Listed here are 7 indium vacancies in crystals that contain indium together with their maximum shift of a host atom and density of states near the Fermi level. The calculations used PBEsol as implemented in VASP.

| crystal | crystal structure | defect | max. shift of a host atom (Å) | DOS within 0.4 eV of the Fermi level (states/eV per atom) |
|---|---|---|---|---|
| AlIn2Sb2P | P3m1 | In vacancy (next to 1 P and 3 Sb), cell of 23 atoms | 0.6 | 0.304 |
| GaIn5As6 | Amm2 | In vacancy (next to 6 As), cell of 23 atoms | 1.0 | 0.351 |
| AlIn5Pt3 | P3m1 | In vacancy (site 2 of 5), cell of 35 atoms | 0.2 | 0.397 |
| InTe | rock salt | In vacancy, cell of 31 atoms | 0.0 | 0.409 |
| In4CuAg | I422 | In vacancy, cell of 23 atoms | 0.3 | 0.411 |
| YIn3 | Cu3Au type | In vacancy, cell of 31 atoms | 0.1 | 0.428 |
| Na3In | I4/mmm | In vacancy, cell of 31 atoms | 0.1 | 0.500 |

Crystals with a higher density of states near the Fermi level mostly have a smaller maximum shift of a host atom. Compare the In vacancy in YIn3 with the In vacancy in InTe. The In vacancy in YIn3 has the higher density of states near the Fermi level, 0.428 states/eV per atom against 0.409 states/eV per atom, and still its maximum shift of a host atom of 0.1 Å is larger than the 0.0 Å of the In vacancy in InTe. The highest density of states near the Fermi level in the table belongs to the In vacancy in Na3In, at 0.500 states/eV per atom, and the lowest to the In vacancy in AlIn2Sb2P, at 0.304 states/eV per atom.